The table below gives the maximum atomic spin moment and maximum gap near the Fermi level for 10 point defects in crystals that contain potassium. All numbers come from PBE calculations run in SIESTA 5.4.2. A relaxation with PBEsol was done first. The calculations here use the resulting structures.

| crystal | crystal structure | defect | max. spin moment of an atom (μB) | max. gap near the Fermi level (eV) |
|---|---|---|---|---|
| K4NiPtH4 | P4/mmm | K vacancy (5-fold site), cell of 29 atoms | 0.4 | 0.276 |
| KFeSe2 | C2/c | Cd-doped, cell of 32 atoms | 3.0 | 0.345 |
| K4ZnP2 | R-3m | Si-doped, cell of 28 atoms | 0.6 | 0.600 |
| K3Ta2NbO9 | P4/mmm | F interstitial, cell of 31 atoms | 0.5 | 1.227 |
| KMnF3 | cubic perovskite | Ni-doped, cell of 40 atoms | 4.5 | 1.356 |
| K2PtCl6 | Fm-3m | Pt vacancy, cell of 35 atoms | 0.6 | 1.418 |
| K3NaCr2O8 | P-3m1 | 12.5% Br | 0.9 | 2.488 |
| K2Na3F5 | R-3m | H interstitial, cell of 31 atoms | 0.6 | 2.629 |
| KZn2BCl2O3 | R32 | Se-doped, cell of 36 atoms | 0.8 | 3.148 |
| K3ZnH5 | I4/mcm | K vacancy (10-fold site), cell of 35 atoms | 0.1 | 3.904 |

The maximum gap near the Fermi level ranges from 0.276 eV for the K vacancy in K4NiPtH4 to 3.904 eV for the K vacancy in K3ZnH5. Knowing the maximum gap near the Fermi level of a crystal in this table does not help much to guess its maximum atomic spin moment. I split the table into two groups. The 3 crystals that contain zinc have a mean maximum gap near the Fermi level of 2.551 eV. For the rest, the mean is 1.391 eV.